I used SIESTA with LDA to calculate the minimum direct gap, lattice parameter a and density of the 9 crystals of space group Imm2 that contain nitrogen in this table. The mean atomic mass column comes straight from the formula, not from the calculations. Calculations of this kind leave open whether all these crystals can be made. Some of them exist only on paper.

| crystal | minimum direct gap (eV) | a (Å) | density (g/cm³) | mean atomic mass (u) |
|---|---|---|---|---|
| TaNbN2 | 0.6 | 2.87 | 11.97 | 75.5 |
| AlIn2N3 | 0.8 | 3.34 | 6.16 | 49.8 |
| YScInN3 | 1.4 | 3.29 | 6.45 | 48.5 |
| AlGa2N3 | 2.8 | 3.13 | 5.32 | 34.7 |
| YScAlN3 | 0.9 | 3.12 | 5.01 | 33.8 |
| Ga2B3AsN4 | 0.5 | 2.93 | 5.45 | 30.3 |
| Al4GaN5 | 3.1 | 3.09 | 3.95 | 24.8 |
| GaB3P2N2 | 1.8 | 2.99 | 2.89 | 24.0 |
| AlB2N3 | 3.2 | 2.70 | 3.53 | 15.1 |

I get the largest minimum direct gap for AlB2N3, at 3.2 eV, and the smallest minimum direct gap for Ga2B3AsN4, at 0.5 eV. On the whole, the density is lower where the minimum direct gap is larger.

YScInN3 and Ga2B3AsN4 go against this. YScInN3 has the larger minimum direct gap of the two, 1.4 eV compared with 0.5 eV, but its density, 6.45 g/cm³, is higher than the 5.45 g/cm³ of Ga2B3AsN4. Mean minimum direct gap: 2.2 eV for the 5 crystals that contain aluminium, 1.1 eV for the others.